Maximum atomic spin moment, lattice parameter a and density for a set of crystals of space group I-42m

The data set covers 11 crystals of space group I-42m. For each of them it gives the maximum atomic spin moment, lattice parameter a and density, calculated with PBEsol using Quantum ESPRESSO.

| crystal | max. spin moment of an atom (μB) | a (Å) | density (g/cm³) |
|---|---|---|---|
| Cu2HgSnO4 | 0.132 | 5.12 | 7.7 |
| La4FeCo3Si4 | 0.231 | 5.62 | 6.5 |
| BaHfTi2O6 | 0.539 | 5.48 | 7.2 |
| SrRu2PbO6 | 0.809 | 5.49 | 8.2 |
| BaRu2PbO6 | 0.869 | 5.58 | 8.6 |
| CoCu2PbSe4 | 1.568 | 5.74 | 6.6 |
| La4Mn3FeSi4 | 1.714 | 5.75 | 6.3 |
| CoCu2SnSe4 | 1.785 | 5.63 | 5.9 |
| CoCu2SiS4 | 1.876 | 5.11 | 4.2 |
| HfCoCu2Se4 | 1.989 | 5.58 | 6.5 |
| FeCu2GeS4 | 2.881 | 5.24 | 4.5 |

Of all entries, FeCu2GeS4 has the largest maximum atomic spin moment (2.881 μB) and Cu2HgSnO4 the smallest (0.132 μB). A higher density usually comes with a smaller maximum atomic spin moment in this table, with some exceptions. Against this tendency, BaRu2PbO6 has a higher density than La4FeCo3Si4 (8.6 g/cm³ against 6.5 g/cm³) but a larger maximum atomic spin moment (0.869 μB against 0.231 μB). La4FeCo3Si4 and CoCu2PbSe4 have nearly the same density (6.5 g/cm³ and 6.6 g/cm³) but clearly different maximum atomic spin moment: 0.231 μB against 1.568 μB.